# Crystals of space group P4/mmm, with calculated elastic constant C12, longitudinal speed of sound and elastic constant C33

The data cover 12 crystals of space group P4/mmm. Their elastic constant C12, longitudinal speed of sound and elastic constant C33 were computed in VASP at the r2SCAN level.

\begin{tabular}{lrrr}
\hline
crystal & C12 (GPa) & longitudinal speed of sound (km/s) & C33 (GPa) \\
\hline
NbRu & 205 & 5.7 & 347.4 \\
Ge2TeS & 54 & 4.7 & 169.5 \\
HgPt & 115 & 3.4 & 199.2 \\
LaPd2Sn & 86 & 3.6 & 103.2 \\
NbRh & 135 & 5.8 & 398.1 \\
Zr3Pd5 & 159 & 4.9 & 264.1 \\
SrAuO2 & 137 & 4.5 & 134.8 \\
Sn2TeS & 51 & 3.9 & 129.8 \\
NiPd2Sn & 144 & 5.0 & 250.3 \\
HfSF2 & 13 & 5.9 & 360.1 \\
Mg3BN3 & 18 & 8.6 & 291.3 \\
PdPt & 160 & 4.3 & 281.8 \\
\hline
\end{tabular}

Among these crystals, the longitudinal speed of sound is highest for Mg3BN3 (8.6 km/s). It is lowest for HgPt (3.4 km/s). A higher elastic constant C33 tends to go with a higher longitudinal speed of sound. The rule does not hold for every pair. HgPt and SrAuO2 form an exception. The elastic constant C33 of HgPt is 199.2 GPa, against 134.8 GPa for SrAuO2. The longitudinal speed of sound of HgPt is 3.4 km/s, which is lower than the 4.5 km/s of SrAuO2.